Calculated values of ionisation energy and minimum direct gap for single layers

We report the ionisation energy and minimum direct gap of 10 single layers. Each value was calculated with HSE03, as implemented in VASP. Prior to these calculations, the structures were relaxed with rev-vdW-DF2.

| crystal | ionisation energy (eV) | minimum direct gap (eV) |
|---|---|---|
| Sn2TeSe | 4.127 | 0.636 |
| Ge2TeSe | 4.389 | 0.894 |
| BAs | 5.133 | 1.072 |
| Pb2TeSe | 4.591 | 1.241 |
| ZrSn2Se6 | 6.320 | 1.326 |
| Sc2Ge2S5 | 6.222 | 1.355 |
| GeSe | 4.709 | 1.442 |
| Sn2SeS | 4.616 | 1.484 |
| GeS | 5.284 | 2.260 |
| BN | 6.490 | 5.841 |

Of the crystals in the table, BN has the highest ionisation energy (6.490 eV) and Sn2TeSe the lowest ionisation energy (4.127 eV). Crystals with a higher ionisation energy tend to have a larger minimum direct gap as well.

The trend does not hold for ZrSn2Se6 and Sn2SeS. Although the ionisation energy of ZrSn2Se6 is higher (6.320 eV compared with 4.616 eV), its minimum direct gap is smaller, at 1.326 eV against 1.484 eV. Averaged over the 3 crystals that contain tellurium, the ionisation energy is 4.369 eV, against 5.539 eV for the other crystals.